Each of the 9 crystals of space group Pmn2_1 in the table was calculated with MACE-MPA-0 in MACE, and the columns give the volume per atom and formation energy that came out.

| crystal | volume per atom (Å³) | formation energy (eV/atom) |
|---|---|---|
| AlInSbAs | 28.960 | -0.223 |
| GaCoAgSb | 17.864 | 0.065 |
| FeSbAs | 17.475 | -0.121 |
| Co2SiGe | 12.408 | -0.367 |
| NbRuO4 | 11.754 | -1.919 |
| Mn2GaB | 11.285 | -0.088 |
| ZrSiO4 | 10.547 | -2.961 |
| HfSiO4 | 10.217 | -3.096 |
| TiSiO4 | 9.314 | -2.932 |

GaCoAgSb has the highest formation energy in the table, at 0.065 eV/atom, and HfSiO4 has the lowest formation energy, at -3.096 eV/atom. If you compare two crystals from the table, the one with the larger volume per atom usually also has the higher formation energy. Compare AlInSbAs with Mn2GaB. Although AlInSbAs has a larger volume per atom (28.960 Å³ versus 11.285 Å³), its formation energy is lower (-0.223 eV/atom versus -0.088 eV/atom). Of the crystals in the table, 4 contain oxygen. Their mean formation energy is -2.727 eV/atom, while the others have a mean of -0.147 eV/atom.